# Computed mean nearest-neighbour distance, Fermi velocity and minimum optical phonon frequency for crystals that contain indium

We calculated the mean nearest-neighbour distance, Fermi velocity and minimum optical phonon frequency of 7 crystals that contain indium with LDA, using CP2K. The results are given in the table.

```
crystal	structure	mean nearest-neighbour distance (Å)	mean Fermi velocity (×10⁵ m/s)	min. optical phonon at Γ (cm⁻¹)
TiInP2	P4/mmm	2.56	5.371	-79.9
AgInTe2	P3m1	2.73	2.902	23.3
In2SbAs	P4mm	2.83	5.739	41.3
In2BiSb	P4mm	3.01	6.596	43.6
GaInSb2	R-3m	2.88	9.216	67.4
In2Cu	antifluorite	2.69	12.987	127.6
InNiSb	half-Heusler	2.66	7.531	140.9
```

Crystals with a higher Fermi velocity mostly have a higher minimum optical phonon frequency as well. For TiInP2 and AgInTe2 the order is not as expected. TiInP2 has a higher Fermi velocity (5.371 ×10⁵ m/s against 2.902 ×10⁵ m/s) and a lower minimum optical phonon frequency (-79.9 cm⁻¹ against 23.3 cm⁻¹). A negative entry in the phonon table marks an imaginary frequency. The corresponding structure is therefore not stable in the form shown.